Distance to the site's neighbours, change in volume per atom and substitution energy, calculated with PET-MAD-S 1.6 in UPET, for 8 silver-doped crystals. Values are below.

```
crystal,crystal structure,defect,mean distance to neighbours (Å),change in volume (%),substitution energy (eV)
Ti3In,P6_3/mmc,"Ag-doped, cell of 24 atoms",2.9101,-1.122,1.522
Mg3Bi2,P-3m1,"Ag-doped, cell of 30 atoms",3.1979,-0.262,1.315
Au,bcc,"Ag-doped, cell of 32 atoms",2.8506,0.024,-0.041
Mg4P2Se,P4/mmm,"Ag-doped, cell of 28 atoms",2.7529,0.188,1.356
YIr2,cubic Laves,"Ag-doped, cell of 24 atoms",2.7130,0.614,1.236
VMn,CsCl type,"Ag-doped, cell of 32 atoms",2.5683,0.799,2.750
Al3Ru4Mo,I4/mmm,"Ag-doped, cell of 32 atoms",2.6896,0.961,1.551
WN,WC type,"Ag-doped, cell of 36 atoms",2.3749,1.595,0.714
```

For substitution energy, Ag-doped VMn is at the top with 2.750 eV and Ag-doped Au at the bottom with -0.041 eV. In this table, substitution energy does not track distance to the site's neighbours in any visible way. Only neutral defects are considered. Atoms are exchanged with the pure elements.